Results for crystals of space group P6mm: densities

Below are the densities of 9 crystals of space group P6mm. They were calculated with VASP 6.6.1, using PBE. Unlike the other columns, the mean atomic mass was obtained from the formula alone.

```
crystal	density (g/cm³)	mean atomic mass (u)
Sr	2.6	87.62
Ca2Ta3O	7.2	106.50
In3As	5.2	104.85
Sc3BN2	3.7	28.95
HfB5C2	5.4	32.07
C	2.5	12.01
TmI4	4.8	135.31
PbI3	5.6	146.98
Na2Al2O	1.8	23.19
```

Crystals with a higher mean atomic mass mostly had a higher density as well. Against this tendency, the density of TmI4 (4.8 g/cm³) was lower than that of HfB5C2 (5.4 g/cm³), even though its mean atomic mass was higher (135.31 u against 32.07 u).

The lower density of TmI4 compared with HfB5C2, despite its heavier atoms, came from its larger volume per atom: 46.7 Å³ against 9.9 Å³. The calculated density was highest for Ca2Ta3O (7.2 g/cm³) and lowest for Na2Al2O (1.8 g/cm³). PBE usually gives volumes slightly larger than measured, and so densities slightly too low.